The table lists the mean nearest-neighbour distance, density, maximum zone-centre phonon frequency without LO shift and minimum optical phonon frequency of 8 crystals of space group C2/m, all calculated with PET-OMat-S in UPET.

| crystal | mean nearest-neighbour distance (Å) | density (g/cm³) | max. phonon at Γ, no LO shift (cm⁻¹) | min. optical phonon at Γ (cm⁻¹) |
|---|---|---|---|---|
| Si3Ge | 2.3758 | 3.1 | 493.4 | 92.5 |
| Si3Ge2 | 2.3913 | 3.5 | 488.6 | 87.1 |
| CeYCo4Si4 | 2.4274 | 6.4 | 388.4 | 110.8 |
| BaEuNi4P4 | 2.4274 | 6.2 | 340.4 | 53.9 |
| Ti5Te2Se2 | 2.6527 | 6.0 | 292.9 | 85.9 |
| RbKHo2S4 | 2.8809 | 4.5 | 267.8 | 69.6 |
| Zn5Ni4Pt | 2.5132 | 10.0 | 238.3 | 70.8 |
| Cd6Te3Se2S | 2.8815 | 6.7 | 158.9 | −39.8 |

A higher maximum zone-centre phonon frequency without LO shift usually comes with a smaller mean nearest-neighbour distance here, with some exceptions. Ti5Te2Se2 breaks this: its maximum zone-centre phonon frequency without LO shift is higher than that of Zn5Ni4Pt, 292.9 cm⁻¹ against 238.3 cm⁻¹, yet its mean nearest-neighbour distance is larger, 2.6527 Å against 2.5132 Å. Looking at mean nearest-neighbour distance, the range runs from 2.3758 Å for Si3Ge up to 2.8815 Å for Cd6Te3Se2S. We write imaginary phonon frequencies as negative numbers in this table. So a negative entry says the structure is not stable in the form shown.